# Band gap and ionisation energy of sheets that contain selenium

The table lists the band gap and ionisation energy of 7 sheets that contain selenium, calculated with RPBE in GPAW.

| crystal | band gap (eV) | ionisation energy (eV) |
|---|---|---|
| ZrSe2 | 0.6 | 5.62 |
| MnBi2Se4 | 0.6 | 5.24 |
| BiSbSe3 | 0.7 | 5.66 |
| ZrSeS | 0.8 | 5.89 |
| SnSe2 | 0.9 | 6.04 |
| HfSeS | 1.0 | 5.84 |
| InSe | 1.3 | 5.84 |

With some exceptions, the crystals with a higher ionisation energy are also those with a larger band gap. One deviation concerns SnSe2 and InSe: with 6.04 eV against 5.84 eV, SnSe2 has the higher ionisation energy, yet its band gap, 0.9 eV, is smaller than the 1.3 eV of InSe.